**Computed maximum atomic spin moments for crystals that contain bismuth**

The table below lists the maximum atomic spin moments of 9 crystals that contain bismuth, calculated with PBE in Quantum ESPRESSO 7.5. The structures used here come from an earlier relaxation with PBEsol, a different method. The mean atomic mass column needs no calculation of the crystal. The formula fixes it.

```
crystal      structure  max. spin moment of an atom (μB)  mean atomic mass (u)
CoSnBi2O6           R3                             0.988                 69.16
SrFePbBi        I4/mmm                             2.337                139.91
AlFeBi2O6          R-3                             3.779                 59.68
Mn3Cu3BiSb2       P3m1                             3.872                 89.77
AlFeBi2O6           R3                             3.719                 59.68
CrIrBi2O6         P4mm                             2.221                 75.82
La2FeBiO6          R-3                             3.736                 63.86
SrMnBi2         I4/mmm                             3.787                140.13
ScRuBi2O6       P4/mmm                             0.668                 66.00
```

The maximum atomic spin moment ranges from 0.668 μB for ScRuBi2O6 up to 3.872 μB for Mn3Cu3BiSb2. The maximum atomic spin moment does not follow the mean atomic mass in any clear way here.